The table below lists the calculated defect formation energy and maximum shift of a host atom of 10 fluorine interstitials, obtained with SevenNet-0 in SevenNet.

| crystal | crystal structure | defect | defect formation energy (eV) | max. shift of a host atom (Å) |
|---|---|---|---|---|
| SiC | P3m1 | F interstitial, cell of 41 atoms | 1.1 | 0.081 |
| ScNb2InO8 | P2 | F interstitial, cell of 25 atoms | 0.4 | 0.787 |
| LuScSi2O7 | C2 | F interstitial, cell of 34 atoms | -1.0 | 0.644 |
| Sn | diamond | F interstitial, cell of 33 atoms | -2.4 | 0.294 |
| TaNbO5 | Pmm2 | F interstitial, cell of 29 atoms | -1.4 | 0.960 |
| RuO2 | P4_2/mnm | F interstitial, cell of 25 atoms | 0.2 | 0.572 |
| CaH2 | Pnma | F interstitial, cell of 25 atoms | -3.8 | 2.585 |
| LaAlO3 | I4/mcm | F interstitial, cell of 41 atoms | 1.1 | 1.308 |
| Si | I-43m | F interstitial, cell of 47 atoms | -3.1 | 0.975 |
| ScAl2InO6 | R3 | F interstitial, cell of 41 atoms | 1.2 | 1.116 |

At one end of the range sits the F interstitial in CaH2, with a maximum shift of a host atom of 2.585 Å. At the other end is the F interstitial in SiC, with 0.081 Å. Within this table, the defect formation energy and the maximum shift of a host atom show no clear relation to each other.

The energies below are for neutral defects, where atoms are exchanged with the pure elements.